For 6 iron-doped crystals that contain germanium, the gap between filled and empty levels, distance to the site's neighbours and change in volume per atom were calculated with PBEsol in the unnamed code, and the results are collected below.

```
crystal,crystal structure,defect,gap between filled and empty levels (eV),mean distance to neighbours (Å),change in volume (%)
GeO2,P4_12_12,"Fe-doped, cell of 24 atoms",0.94,1.77,0.9
Al2SiGeO7,Cm,"Fe-doped, cell of 44 atoms",0.62,1.76,0.7
Ge3N4,P6_3/m,"Fe-doped, cell of 42 atoms",0.00,1.84,0.2
Si2GeSnO8,C2,"Fe-doped, cell of 48 atoms",0.73,1.77,0.1
Si3Ge4Sn,I2_12_12_1,"Fe-doped, cell of 32 atoms",0.00,2.33,-0.7
Ge,P6_3/mmc,"Fe-doped, cell of 48 atoms",0.28,2.27,-1.4
```

Crystals with a larger distance to the site's neighbours tend to have a smaller change in volume per atom. Fe-doped GeO2 and Fe-doped Al2SiGeO7 provide a counterexample. The distance to the site's neighbours of Fe-doped GeO2 is larger (1.77 Å against 1.76 Å), but the change in volume per atom of Fe-doped GeO2 is larger (0.9 % against 0.7 %). At 0.9 %, the change in volume per atom of Fe-doped GeO2 is the largest in the table. At the other end stands Fe-doped Ge, whose change in volume per atom of -1.4 % is the smallest.